The density and band gap of crystals that contain caesium from calculation

The table below lists the density and band gap of 17 crystals that contain caesium, all calculated with PBE+U in SIESTA.

```
crystal            structure  density (g/cm³)  band gap (eV)
CsVMo2O8               P-3m1             3.67          0.000
Cs2CuSbF6             P4/mmm             4.56          0.330
Cs2CuBiF6             P4/mmm             5.12          0.493
CsRbMnHgF6          P4_2/mmc             5.41          1.353
Cs2CaV4O12            P4/mmm             3.35          2.617
Cs2SrV4O12            P4/mmm             3.40          2.733
Cs2BaV4O12            P4/mmm             3.43          2.835
CsNaMnF6               F-43m             3.38          3.225
CsKMnF6                F-43m             3.39          3.314
CsRbMnF6               F-43m             3.70          3.330
CsCdF3      cubic perovskite             5.45          3.349
CsMnF3      cubic perovskite             4.87          3.576
Cs2LiFeF6              P-3m1             4.08          3.621
Cs2NaFeF6              Fm-3m             4.49          3.778
Cs2NaBiF6              Fm-3m             5.13          5.021
CsMgF3      cubic perovskite             4.67          6.688
CsCaF3      cubic perovskite             4.06          6.998
```

If you compare the density with the band gap crystal by crystal, no clear trend appears. The band gap ranges from 0.000 eV for CsVMo2O8 up to 6.998 eV for CsCaF3.